The table contains 6 sheets that contain oxygen together with their ionisation energy, electron affinity, band gap and layer spacing, which were calculated with LDA in SIESTA 5.4.2.

```
crystal      form  ionisation energy (eV)  electron affinity (eV)  band gap (eV)  layer spacing (Å)
Bi2S2O   2 layers                    5.36                    4.75            0.6              13.72
SnPb2O3  2 layers                    4.01                    2.93            1.1               4.83
HfSnO3   2 layers                    4.98                    2.69            2.3               6.40
PbSeO3   2 layers                    6.03                    3.03            3.0               4.10
YIO      2 layers                    6.38                    3.04            3.3               8.96
LiHO     4 layers                    5.03                    0.78            4.2               3.92
```

Crystals with a larger layer spacing tended to have a larger electron affinity as well. This did not hold for HfSnO3 and PbSeO3. The layer spacing of HfSnO3 was larger, 6.40 Å against 4.10 Å, yet its electron affinity was smaller, 2.69 eV against 3.03 eV.